Calculated distance to the site's neighbours and change in volume per atom of phosphorus-doped crystals that contain selenium

The table below lists distance to the site's neighbours and change in volume per atom for 11 phosphorus-doped crystals that contain selenium. All values were calculated with r2SCAN in the unnamed plane-wave code.

```
crystal     crystal structure                     defect  mean distance to neighbours (Å)  change in volume (%)
PtSn3SeS7                 R3m  P-doped, cell of 48 atoms                           2.5894                   0.2
BeCd5Se3S3               P3m1  P-doped, cell of 48 atoms                           2.4974                   0.0
ScInSe2                   R3m  P-doped, cell of 28 atoms                           2.6750                  -0.1
LiAsSe2                  C2/m  P-doped, cell of 32 atoms                           2.3259                  -0.4
Cd3SeS2                 I-4m2  P-doped, cell of 30 atoms                           2.5163                  -0.7
InAgSe2                 I-42d  P-doped, cell of 40 atoms                           2.4591                  -0.9
CdCu2SnSe4              I-42m  P-doped, cell of 32 atoms                           2.3612                  -1.0
Cu2GeSe3                 Imm2  P-doped, cell of 30 atoms                           2.2279                  -1.1
In5AgSe4S4              P-42m  P-doped, cell of 28 atoms                           2.4633                  -1.1
InAg2BSe4                 I-4  P-doped, cell of 32 atoms                           1.9422                  -1.2
Cu3AsSe4                I-42m  P-doped, cell of 32 atoms                           2.2449                  -1.3
```

The distance to the site's neighbours and the change in volume per atom broadly rise together: where the distance to the site's neighbours is larger, the change in volume per atom is mostly larger. P-doped In5AgSe4S4 and P-doped LiAsSe2 go against this trend: P-doped In5AgSe4S4 has the larger distance to the site's neighbours of the two (2.4633 Å against 2.3259 Å), yet its change in volume per atom is smaller (-1.1 % against -0.4 %). For P-doped BeCd5Se3S3 and P-doped Cd3SeS2, the distance to the site's neighbours is almost the same (2.4974 Å and 2.5163 Å), while the change in volume per atom differs markedly (0.0 % and -0.7 %). For the 3 crystals that contain copper, the change in volume per atom averages -1.1 %. The other crystals average -0.5 %. P-doped PtSn3SeS7 shows the largest change in volume per atom in the table, at 0.2 %, while P-doped Cu3AsSe4 shows the smallest, at -1.3 %.